Computed density and volume per atom for crystals of three elements

For 18 crystals of three elements, the table gives the density and volume per atom. The calculations used CHGNet 0.3.0+D3(BJ) as implemented in the chgnet package. The mean atomic mass is not a calculated result. It follows from the formula.

```
crystal         structure  density (g/cm³)  mean atomic mass (u)  volume per atom (Å³)
YPtBi        half-Heusler           11.027                   164                 24.75
W2Se3S                 Cm            9.110                   106                 19.34
BiClO              P4/nmm            7.825                    87                 18.42
Bi2TeI               R-3m            7.796                   168                 35.81
GdOF                 R-3m            7.643                    64                 13.92
Nb2AsP                 Pc            7.388                    73                 16.39
LuVO4              I4_1/a            7.039                    48                 11.40
AlInO3               Imma            6.226                    38                 10.12
ZnCdTe2              P3m1            5.771                   108                 31.15
LaClO              P4/nmm            5.495                    63                 19.17
ZrTiO4             I4_1/a            5.179                    34                 10.85
LiCoO2               R-3m            5.097                    24                  7.97
K2PtBr6            P4/mnc            4.787                    84                 29.01
Ga2SeS              P-3m1            4.660                    63                 22.31
GaCuS2              I-42d            4.508                    49                 18.18
RbMnF3   cubic perovskite            4.200                    39                 15.61
CaCdBr4              C2/m            4.180                    79                 31.26
TiBr2F2              Cmmm            3.250                    49                 25.10
```

The volume per atom is largest for Bi2TeI and smallest for LiCoO2. The mean atomic mass and the volume per atom tend to rise together. An exception is BiClO. Its mean atomic mass is higher than that of TiBr2F2 (87 u against 49 u), but its volume per atom is smaller: 18.42 Å³ against 25.10 Å³. YPtBi and CaCdBr4 are also an exception. YPtBi has the higher mean atomic mass (164 u against 79 u), yet its volume per atom is smaller (24.75 Å³ against 31.26 Å³). Crystals that contain oxygen (7 of them) have a mean volume per atom of 13.12 Å³, compared with 24.45 Å³ for the others. With almost equal mean atomic masses (106 u and 108 u), W2Se3S and ZnCdTe2 still differ in volume per atom: 19.34 Å³ against 31.15 Å³.